For each of 11 crystals of space group P4/nmm that contain nitrogen, the elastic constant C13, shear modulus, lattice parameter a and Poisson's ratio were calculated with PET-OMat-S using UPET 0.3.1 and are given in the table below.

| crystal | C13 (GPa) | shear modulus (GPa) | a (Å) | Poisson's ratio |
|---|---|---|---|---|
| ScInN2 | 126 | 108.29 | 3.266 | 0.2463 |
| TaRuN | 159 | 161.26 | 3.017 | 0.2620 |
| NbRuN | 151 | 149.09 | 3.038 | 0.2694 |
| LaVBN | 48 | 72.20 | 3.655 | 0.2722 |
| LaMgBN | 39 | 45.53 | 3.877 | 0.2824 |
| NbMoN | 163 | 141.26 | 3.132 | 0.2837 |
| TaVN | 162 | 130.52 | 3.088 | 0.2914 |
| HfNbN | 149 | 99.75 | 3.289 | 0.2947 |
| RuWN | 198 | 139.24 | 2.809 | 0.3125 |
| TaNbN | 202 | 81.57 | 3.173 | 0.3518 |
| CaHfN2 | 86 | 29.89 | 3.945 | 0.3809 |

As a rule, the elastic constant C13 is lower for the crystals whose lattice parameter a is larger. Compare TaNbN and TaRuN. The lattice parameter a is 3.173 Å for TaNbN and 3.017 Å for TaRuN, and the elastic constant C13 is 202 GPa for TaNbN and 159 GPa for TaRuN. The crystal with the larger lattice parameter a thus has the higher elastic constant C13, against the tendency. Of all entries, TaNbN has the highest elastic constant C13 (202 GPa). The lowest belongs to LaMgBN (39 GPa).